Crystals of space group P3m1: formation energy and mean nearest-neighbour distance

The formation energy and mean nearest-neighbour distance below were calculated for 6 crystals of space group P3m1 with LDA, using SIESTA. Mean atomic masses come from the formulas, not from the calculations.

```
crystal      mean atomic mass (u)  formation energy (eV/atom)  mean nearest-neighbour distance (Å)
TaSiSnC                      84.9                      0.5387                               2.2458
Si4Ge3Sn2C3                  50.3                      0.4399                               2.1518
Hf4Ge3Sn2C3                 100.4                      0.3112                               2.3270
SiGe2Sn                      73.0                      0.0864                               2.4709
Ga2InP3                      57.9                     -0.3014                               2.3712
Sc8TeSe3                     60.3                     -0.9799                               2.7713
```

Sc8TeSe3 tops the table in mean nearest-neighbour distance with 2.7713 Å, while Si4Ge3Sn2C3 is at the bottom with 2.1518 Å. A larger mean nearest-neighbour distance tends to go with a lower formation energy. Compare TaSiSnC and Si4Ge3Sn2C3: the mean nearest-neighbour distance of TaSiSnC is larger (2.2458 Å against 2.1518 Å), but its formation energy is higher (0.5387 eV/atom against 0.4399 eV/atom).

Calculations like these leave open whether all the crystals can be made. Some of them exist only on paper.